Below you'll find the maximum zone-centre phonon frequency without LO shift, volume per atom and Debye temperature of 7 crystals of space group P4/mmm that contain carbon. Everything was calculated in MACE 0.3.16 at the MACE-MPA-0 level.

```
crystal	max. phonon at Γ, no LO shift (cm⁻¹)	volume per atom (Å³)	elastic Debye temperature (K)
HfTaSiC	425.87	14.8	413
HfTiC2	608.53	11.6	669
TiNbPC	390.71	12.8	622
TiVC2	606.65	9.5	940
TiTaC2	587.67	10.7	715
Cr2Fe2C	663.39	10.6	584
TiNbC2	566.42	10.8	831
```

The highest maximum zone-centre phonon frequency without LO shift in the table belongs to Cr2Fe2C, at 663.39 cm⁻¹, and the lowest to TiNbPC, at 390.71 cm⁻¹. Crystals with a higher maximum zone-centre phonon frequency without LO shift mostly have a smaller volume per atom.

HfTiC2 and TiTaC2 don't follow the trend. The maximum zone-centre phonon frequency without LO shift of HfTiC2 is 608.53 cm⁻¹, that of TiTaC2 587.67 cm⁻¹, yet HfTiC2 has the larger volume per atom: 11.6 Å³ against 10.7 Å³. Here maximum zone-centre phonon frequency without LO shift neither rises nor falls all the way as one element moves down its group: TiVC2 606.65 cm⁻¹, TiNbC2 566.42 cm⁻¹, TiTaC2 587.67 cm⁻¹.